Listed here are 6 point defects in crystals that contain chlorine with their maximum atomic spin moment and gap between filled and empty levels, each obtained from a PBE+D3(BJ) calculation in CP2K. These results rest on structures relaxed earlier with PBE.

```
crystal	crystal structure	defect	max. spin moment of an atom (μB)	gap between filled and empty levels (eV)
BaClF	P4/nmm	H interstitial, cell of 25 atoms	0.847	1.97
BaCl2	fluorite	Cu interstitial, cell of 25 atoms	0.803	0.56
Na2HCl	C2/m	S-doped, +0.5% biaxial strain in the (10-10) plane, cell of 36 atoms	0.875	0.23
K5Br2Cl3	C2/m	Br vacancy, cell of 29 atoms	0.194	0.05
CsClO4	F-43m	Cs vacancy, cell of 23 atoms	0.082	0.00
RbCl	R-3m	Se-doped, +1% biaxial strain in the (111) plane, cell of 32 atoms	0.916	0.00
```

The largest maximum atomic spin moment in the table belongs to Se-doped RbCl, at 0.916 μB, and the smallest to the Cs vacancy in CsClO4, at 0.082 μB. No clear connection between gap between filled and empty levels and maximum atomic spin moment appears in these results.